The band gaps of 6 crystals that contain selenium were calculated with PBE in VASP and are tabulated below. The mean atomic mass follows directly from the composition and is not a result of the calculations.

\begin{tabular}{lrrr}
\hline
crystal & structure & mean atomic mass (u) & band gap (eV) \\
\hline
Mg2Zn3Cd2Se7 & R3m & 73.0 & 0.849 \\
TaVSe5 & Pmn2\_1 & 89.5 & 0.504 \\
Pb6Te2SeS3 & P2/m & 139.5 & 0.249 \\
Ta3VSe10 & Pmm2 & 98.8 & 0.000 \\
CrSe2O6 & P2\_1/c & 34.0 & 0.000 \\
Cu3SbSe4 & R3m & 78.5 & 0.000 \\
\hline
\end{tabular}

Mean atomic mass and band gap are not clearly related in these crystals.

Calculated with PBE, band gaps usually fall below the measured values.